## Table of maximum gap near the Fermi level and maximum atomic spin moment for point defects in crystals that contain yttrium

This entry gives the calculated maximum gap near the Fermi level and maximum atomic spin moment for 8 point defects in crystals that contain yttrium, obtained with HSE06@PBE in GPAW 26.7.0. The calculations use crystal structures relaxed beforehand with another method, r2SCAN.

```
crystal   crystal structure                             defect  max. gap near the Fermi level (eV)  max. spin moment of an atom (μB)
YPO4               I4_1/amd        P vacancy, cell of 35 atoms                                3.17                               0.8
LuYTa2O8                 C2         Mo-doped, cell of 24 atoms                                2.66                               0.8
YClO                 P4/nmm         Zr-doped, cell of 24 atoms                                4.77                               0.5
Cs2NaYF6              Fm-3m                            8.33% S                                3.77                               0.4
YTaO4                  P2/c                            12.5% N                                2.54                               0.3
YNbO4                  C2/c                            3.12% N                                2.79                               0.2
Y2PF3                  Cmmm          C-doped, cell of 24 atoms                                1.79                               0.2
Y2O3                   R-3c  Li interstitial, cell of 31 atoms                                4.75                               0.1
```

The table reveals no clear link between the maximum gap near the Fermi level and the maximum atomic spin moment. At 4.77 eV, the maximum gap near the Fermi level of Zr-doped YClO is the largest in the table. The smallest maximum gap near the Fermi level belongs to C-doped Y2PF3, with 1.79 eV.